## Crystals of space group F-43m that contain gold: shear modulus, longitudinal speed of sound, lattice parameter a and transverse speed of sound

We start from a table of 9 crystals of space group F-43m that contain gold. For each one it gives the shear modulus, longitudinal speed of sound, lattice parameter a and transverse speed of sound, as calculated with PET-OMat-S in UPET 0.3.1.

```
crystal    shear modulus (GPa)  longitudinal speed of sound (km/s)  a (Å)  transverse speed of sound (km/s)
LaMgAlAu                    14                               3.368   7.18                              1.41
YScGaAu                     14                               3.573   7.02                              1.36
YMgAuSn                     15                               3.322   7.16                              1.37
YMgAuPb                     17                               3.128   7.23                              1.36
YMgInAu                     18                               3.376   7.10                              1.52
YMgCdAu                     20                               3.409   7.04                              1.57
LuInCuAu                    26                               3.245   6.74                              1.47
LuScGaAu                    28                               3.541   6.93                              1.70
GaCo4AuS8                   53                               5.688   9.70                              3.10
```

A mean transverse speed of sound of 2.05 km/s is found for the 3 crystals that contain gallium, and one of 1.45 km/s for the rest. If we order the crystals by shear modulus, the transverse speed of sound mostly increases along the list as well. Not every pair follows this. Although YMgAuPb has a higher shear modulus than LaMgAlAu (17 GPa against 14 GPa), its transverse speed of sound is lower (1.36 km/s against 1.41 km/s).

The calculations say nothing about whether each of these crystals can be made. Some of them exist only on paper so far.